Ran 17 crystals of space group C2 in VASP with PBE. The table lists the resulting band gap and formation energy. Not computed: mean atomic mass. It is fixed by the formula. Band gaps from PBE are usually smaller than measured ones.

| crystal | band gap (eV) | mean atomic mass (u) | formation energy (eV/atom) |
|---|---|---|---|
| GeC2O6 | 4.10 | 21 | -1.088 |
| Al3SbAs2O12 | 3.15 | 30 | -1.955 |
| Al3B5N8 | 2.94 | 15 | -1.019 |
| MgSc3HfIn3O12 | 2.49 | 44 | -2.549 |
| Mg3ZnSi2Sn2N8 | 1.79 | 34 | -0.636 |
| CdGe2SnO7 | 1.69 | 44 | -1.547 |
| AlInHgSe2S2 | 1.28 | 81 | -0.601 |
| PdPtF8 | 0.66 | 45 | -1.220 |
| TeSe | 0.43 | 103 | -0.018 |
| Ta3NbGe2Se2 | 0.00 | 117 | -0.370 |
| Ta4Nb2CN2 | 0.00 | 106 | -0.831 |
| Hf2Ta3WC6 | 0.00 | 96 | -0.662 |
| ZnAg2SiSe4 | 0.00 | 78 | -0.306 |
| ZrHfTi2Si4Ge4 | 0.00 | 64 | -0.457 |
| GaIn10Sn | 0.00 | 111 | 0.021 |
| Ga3In2As5 | 0.00 | 81 | -0.297 |
| Si3Ge | 0.00 | 39 | 0.170 |

Formation energy runs from -2.549 eV/atom for MgSc3HfIn3O12 up to 0.170 eV/atom for Si3Ge. As formation energy goes up, band gap mostly goes down. A few rows do not fit. TeSe and Ta4Nb2CN2 go against this. Formation energy: -0.018 eV/atom for TeSe, -0.831 eV/atom for Ta4Nb2CN2. Band gap: 0.43 eV for TeSe, 0.00 eV for Ta4Nb2CN2. So TeSe has the higher formation energy but the larger band gap. Split the table. The 4 crystals that contain oxygen have a mean formation energy of -1.785 eV/atom. The remaining ones have -0.479 eV/atom.